For 7 crystals of three elements, the maximum zone-centre phonon frequency without LO shift and density were obtained from EAM calculations in LAMMPS 22 Jul 2025 and are collected in the following table.

```
crystal	structure	max. phonon at Γ, no LO shift (cm⁻¹)	density (g/cm³)
Ti2TaW5	I4/mmm	293.8	15.081
TaW2Mo	P4/mmm	233.4	16.432
TiFe3Co2	Cmmm	374.7	7.567
Ta3Al4Ni2	C222	297.8	8.885
Fe2Ni3Pt3	Pmmm	267.1	14.932
Fe2NiCu2	Immm	272.8	8.468
TiAlCu	Imma	429.2	5.037
```

The highest maximum zone-centre phonon frequency without LO shift in the table is found for TiAlCu (429.2 cm⁻¹), and the lowest for TaW2Mo (233.4 cm⁻¹). In most cases, the density is lower where the maximum zone-centre phonon frequency without LO shift is higher. This tendency does not hold for Ti2TaW5 and Fe2Ni3Pt3. Although Ti2TaW5 has the higher maximum zone-centre phonon frequency without LO shift of the two (293.8 cm⁻¹ against 267.1 cm⁻¹), its density, 15.081 g/cm³, is higher than that of Fe2Ni3Pt3, 14.932 g/cm³. The 3 crystals that contain titanium have a mean maximum zone-centre phonon frequency without LO shift of 365.9 cm⁻¹, compared with 267.8 cm⁻¹ for the others.